Crystals of space group Cm and their calculated volume per atom and formation energy

For 10 crystals of space group Cm, the volume per atom and formation energy given below were obtained from MACE-MPA-0+D3(BJ) calculations performed in MACE.

```
crystal       volume per atom (Å³)  formation energy (eV/atom)
LuAl3O6                      10.79                       -3.33
WSeS                         19.02                       -0.76
Hf3GeO8                      13.65                       -3.18
Al3Ga2InP6                   21.12                       -0.44
Zn3CdO4                      13.15                       -1.45
Al2GaIn2As5                  24.91                       -0.29
LaLu5ScAlO12                 13.03                       -3.73
LuGa3O6                      11.79                       -2.51
Ga4Te3S                      27.38                       -0.41
Mg3CdO4                      12.90                       -2.39
```

Across the table, formation energy and volume per atom tend to increase together: crystals with a higher formation energy mostly have a larger volume per atom. LuGa3O6 and LaLu5ScAlO12 run counter to this trend. The formation energy is -2.51 eV/atom for LuGa3O6 and -3.73 eV/atom for LaLu5ScAlO12, whereas the volume per atom is 11.79 Å³ and 13.03 Å³, so that the volume per atom of LuGa3O6 is smaller despite its higher formation energy.

Whether each of these crystals can actually be made is not shown by such calculations. Some are known only on paper.